### Results for maximum atomic spin moment, substitution energy and density of states near the Fermi level of point defects in crystals that contain nickel

For 9 point defects in crystals that contain nickel, the maximum atomic spin moment, substitution energy and density of states near the Fermi level were calculated with PBEsol in the unnamed plane-wave code, and the results are collected in the following table.

| crystal | crystal structure | defect | max. spin moment of an atom (μB) | substitution energy (eV) | DOS within 0.4 eV of the Fermi level (states/eV per atom) |
|---|---|---|---|---|---|
| FeNi | P4/mmm | Co-doped, cell of 32 atoms | 2.59 | 0.017 | 0.8 |
| ZrNi2Si2 | I4/mmm | Co-doped, cell of 25 atoms | 0.13 | 0.172 | 0.6 |
| MnNi3 | Cu3Au type | Mo-doped, cell of 32 atoms | 3.17 | -0.129 | 1.0 |
| Ni7Cu | Fm-3m | Al-doped, cell of 32 atoms | 0.52 | -1.564 | 1.4 |
| Ni3Pt | Cu3Au type | Mn-doped, cell of 32 atoms | 3.11 | -0.421 | 1.5 |
| CoNiB | Ima2 | Fe-doped, cell of 24 atoms | 1.93 | -0.062 | 1.0 |
| Al2NiO4 | spinel | Ge-doped, cell of 56 atoms | 1.50 | 3.651 | 0.4 |
| MnNi | CsCl type | Ag-doped, cell of 32 atoms | 3.34 | 1.290 | 0.8 |
| FeNiCu | P3m1 | Pt-doped, cell of 27 atoms | 2.46 | -0.486 | 0.9 |

- In general, a higher substitution energy is accompanied by a lower density of states near the Fermi level, although the relation is not strict.
- An exception is provided by Mo-doped MnNi3 and Pt-doped FeNiCu. The substitution energy is higher for Mo-doped MnNi3, at -0.129 eV compared with -0.486 eV, yet the density of states near the Fermi level of Mo-doped MnNi3 is higher, at 1.0 states/eV per atom compared with 0.9 states/eV per atom.
- The highest density of states near the Fermi level in the table is found for Mn-doped Ni3Pt (1.5 states/eV per atom), and the lowest density of states near the Fermi level for Ge-doped Al2NiO4 (0.4 states/eV per atom).

The defects are neutral, and their energies refer to atoms exchanged with the pure elements.